The maximum atomic spin moments given here for 10 crystals that contain chromium were calculated, with PBEsol as the method and GPAW as the code. Unlike the other columns, the mean atomic mass is simply worked out from the formula.

```
crystal,structure,mean atomic mass (u),max. spin moment of an atom (μB)
CrS2,Fd-3m,38.71,2.1
Y2Cr2S3O3,P-4m2,42.60,2.5
La2CrNiO6,Fm-3m,48.45,2.0
LaCrS3,R-3c,57.42,2.5
HfCrN2,P-3m1,64.62,2.2
MnCrSbP,P3m1,64.92,2.3
CrIrBi2O6,P4mm,75.82,2.5
CrCdTeS,P3m1,81.02,3.0
Cr2SbTe,P-6m2,88.34,2.7
Cr2AgTe4,spinel,103.18,2.7
```

The mean atomic mass and the maximum atomic spin moment broadly follow each other in this table: where one is higher, the other is mostly larger. Compare HfCrN2 and Y2Cr2S3O3: HfCrN2 has a higher mean atomic mass, 64.62 u against 42.60 u, and still its maximum atomic spin moment of 2.2 μB is smaller than the 2.5 μB of Y2Cr2S3O3. Of all entries, CrCdTeS has the largest maximum atomic spin moment (3.0 μB), while La2CrNiO6 has the smallest (2.0 μB).